The following table gives elastic constant C13, formation energy and transverse speed of sound for 8 crystals that contain tin. Each value is a calculated one. The method is PET-OMat-S, and the program is UPET 0.3.1.

```
crystal     structure  C13 (GPa)  formation energy (eV/atom)  transverse speed of sound (km/s)
Sn5Te4S        I4/mmm        4.0                      -0.293                              1.89
Mg4SnSe3S2       R-3m       39.4                      -1.102                              2.97
MgSn2Se2S       P-3m1       44.8                      -0.672                              2.26
CoAgAu4Sn6       P3m1       52.0                      -0.130                              1.40
MgSnN2           P3m1       58.1                      -0.297                              3.48
AgPtSn2         P-3m1       62.3                      -0.284                              1.39
Al5Au4Sn3       P-42m       67.0                      -0.285                              1.57
Si4GeSn2C5       P3m1       76.6                       0.354                              4.06
```

There is a trend between the formation energy and the elastic constant C13. Crystals with a higher formation energy mostly show a higher elastic constant C13. Sn5Te4S and MgSn2Se2S break the pattern. The formation energy is -0.293 eV/atom for Sn5Te4S and -0.672 eV/atom for MgSn2Se2S. The elastic constant C13 is 4.0 GPa for Sn5Te4S and 44.8 GPa for MgSn2Se2S, so that of Sn5Te4S is lower. The formation energy of Sn5Te4S (-0.293 eV/atom) is close to that of MgSnN2 (-0.297 eV/atom). The elastic constant C13 is not. It is 4.0 GPa for Sn5Te4S and 58.1 GPa for MgSnN2.